The table below lists the distance to the site's neighbours, change in volume per atom and maximum gap near the Fermi level of 11 point defects in crystals that contain chlorine, calculated with r2SCAN in the unnamed code.

| crystal | crystal structure | defect | mean distance to neighbours (Å) | change in volume (%) | max. gap near the Fermi level (eV) |
|---|---|---|---|---|---|
| Cs2LiYCl6 | Fm-3m | Tl-doped, cell of 40 atoms | 3.660 | -0.8 | 5.5 |
| Ac2BrClO2 | P4mm | I-doped, cell of 24 atoms | 3.765 | 3.8 | 4.7 |
| KCl | rock salt | Se-doped, cell of 32 atoms | 3.253 | 1.5 | 4.2 |
| SrCl2 | fluorite | Hg-doped, cell of 48 atoms | 2.996 | 0.1 | 3.6 |
| K2BrClO6 | R3m | Se-doped, cell of 40 atoms | 1.663 | 0.3 | 3.4 |
| LaClO | P4/nmm | S-doped, cell of 48 atoms | 3.482 | 0.2 | 3.1 |
| SrBiClO2 | Cmcm | 25% Se | 3.632 | 2.6 | 3.0 |
| Cs2SnCl6 | Fm-3m | Te-doped, cell of 36 atoms | 2.558 | 0.5 | 2.7 |
| K2PdCl4 | P4/mmm | Sr-doped, cell of 28 atoms | 3.046 | -2.3 | 2.0 |
| K2PtCl4 | P4/mmm | S-doped, cell of 28 atoms | 2.208 | 0.6 | 1.0 |
| Rb2MnCl6 | Fm-3m | I-doped, cell of 36 atoms | 2.671 | 2.7 | 0.8 |

The change in volume per atom ranges from -2.3 % for Sr-doped K2PdCl4 to 3.8 % for I-doped Ac2BrClO2. No clear relation between the maximum gap near the Fermi level and the change in volume per atom can be seen in this table.